## Band gap and mean nearest-neighbour distance computed for a set of crystals that contain sodium

The band gap and mean nearest-neighbour distance given here for 10 crystals that contain sodium are results of PBEsol+D3 calculations run in SIESTA 5.4.2. The mean atomic mass is fixed by the formula of each crystal.

\begin{tabular}{lrrr}
\hline
crystal & band gap (eV) & mean atomic mass (u) & mean nearest-neighbour distance (Å) \\
\hline
CsNa2P (Heusler) & 0.932 & 52.47 & 3.24 \\
CsNaGeBr6 (F-43m) & 0.000 & 78.66 & 2.70 \\
NaO (P-62m) & 1.808 & 19.49 & 1.94 \\
BaNa3LuSe4 (P-43m) & 2.484 & 77.46 & 2.79 \\
Rb4KNaAu2O2 (P4/mmm) & 0.235 & 82.99 & 2.73 \\
KNaSe (half-Heusler) & 2.181 & 47.02 & 3.11 \\
NaMgF3 (Pnma) & 6.762 & 20.86 & 2.05 \\
CsNaSe (half-Heusler) & 1.621 & 78.29 & 3.35 \\
NaHO (R3m) & 3.493 & 13.33 & 1.39 \\
Na2HgO2 (I4/mmm) & 1.638 & 55.71 & 2.12 \\
\hline
\end{tabular}

A larger band gap mostly goes with a lower mean atomic mass in this table. The tendency does not hold for BaNa3LuSe4 and CsNa2P. Although BaNa3LuSe4 has a larger band gap, 2.484 eV against 0.932 eV, its mean atomic mass of 77.46 u is higher than the 52.47 u of CsNa2P. Averaged over the 3 crystals that contain caesium, the band gap is 0.851 eV. The remaining crystals average 2.657 eV.

Band gaps calculated with PBEsol+D3 are usually smaller than measured ones.